# Computed density, formation energy and mean nearest-neighbour distance for crystals of space group I4/mmm

We calculate density, formation energy and mean nearest-neighbour distance for 18 crystals of space group I4/mmm with PET-OMat-S, running UPET 0.3.1, and list the results below. Unlike the other columns, the mean atomic mass is read off the formula rather than computed.

```
crystal       mean atomic mass (u)  density (g/cm³)  formation energy (eV/atom)  mean nearest-neighbour distance (Å)
Cd2SnTe3                    121.05            6.685                      -0.292                                 3.06
In5Cu2                      100.17            7.638                       0.070                                 2.94
TaNi2                        99.45           12.517                      -0.331                                 2.60
TiAu3                       159.69           15.326                      -0.316                                 2.86
LaPd2P2                      82.74            7.735                      -1.020                                 2.55
Nb5W2                       118.89           11.218                      -0.009                                 2.82
LaRu2Si2                     79.44            7.346                      -0.875                                 2.57
Ti2Nb2C3N                    41.45            6.390                      -0.916                                 2.18
Pd3Ru2Si10                   53.48            5.617                      -0.258                                 2.46
Mg4Cd2P2I5Cl                 75.28            4.484                      -0.668                                 2.87
MnFe3Pt4                    125.35           14.652                      -0.253                                 2.70
CoPtMo2                     111.48           13.049                      -0.141                                 2.67
Zr2Hf3N5                     78.80           11.046                      -1.811                                 2.25
MnAlPd2                      73.69            8.311                      -0.600                                 2.68
TaNi3                        89.26           12.038                      -0.349                                 2.57
YCo2Si2                      52.59            5.965                      -0.833                                 2.42
SnPb6Se7                    136.76            7.638                      -0.547                                 3.08
HfNb2CN2                     67.39            9.727                      -1.019                                 2.20
```

The mean nearest-neighbour distance is largest for SnPb6Se7 (3.08 Å) and smallest for Ti2Nb2C3N (2.18 Å). The table shows the mean atomic mass mostly following the mean nearest-neighbour distance: larger mean nearest-neighbour distance, higher mean atomic mass. Mg4Cd2P2I5Cl and TaNi2 do not fit the tendency. With the larger mean nearest-neighbour distance (2.87 Å against 2.60 Å), Mg4Cd2P2I5Cl still has the lower mean atomic mass (75.28 u against 99.45 u). The mean nearest-neighbour distance hardly separates MnFe3Pt4 (2.70 Å) from MnAlPd2 (2.68 Å). The mean atomic mass does, with 125.35 u against 73.69 u.